Calculated formation energy, volume per atom and density for crystals that contain strontium

We now look at 10 crystals that contain strontium. Their formation energy, volume per atom and density, as given below, come from PBE calculations carried out in Quantum ESPRESSO. The mean atomic mass is simply worked out from the formula, so it is not a result of the calculations. We should remember that volumes from PBE tend to be slightly too large, which makes the densities slightly too low.

```
crystal	mean atomic mass (u)	formation energy (eV/atom)	volume per atom (Å³)	density (g/cm³)
Sr2HfRuO6 (P4/mmm)	55.08	-2.55	13.308	6.87
BaSrHfTiO6 (F-43m)	54.73	-3.23	13.582	6.69
SrCaFePbO6 (F-43m)	48.67	-1.71	13.259	6.10
BaSrZn2N2F2 (P2_1/m)	52.72	-1.48	15.674	5.58
Sr2MoO4 (I4/mmm)	47.88	-2.49	14.274	5.57
SrZrO3 (I4/mcm)	45.37	-3.25	14.171	5.32
SrCaZr2O6 (Cmmm)	40.61	-3.26	13.843	4.87
Sr4Sb2O (I4/mmm)	87.14	-1.59	30.999	4.67
Sr4Se3S (Pm-3m)	77.43	-2.08	30.341	4.24
SrMgCl4 (P4/mmm)	42.29	-2.02	25.268	2.78
```

Crystals with a larger volume per atom mostly have a lower density, although this is a tendency rather than a strict rule. Not every pair follows this. Although BaSrZn2N2F2 has a larger volume per atom than SrCaZr2O6 (15.674 Å³ against 13.843 Å³), its density is higher (5.58 g/cm³ against 4.87 g/cm³). The atoms of BaSrZn2N2F2 take up more room than those of SrCaZr2O6, yet BaSrZn2N2F2 is the denser crystal. This is because its mean atomic mass, 52.72 u, exceeds that of SrCaZr2O6, 40.61 u, by enough to outweigh the larger volume per atom.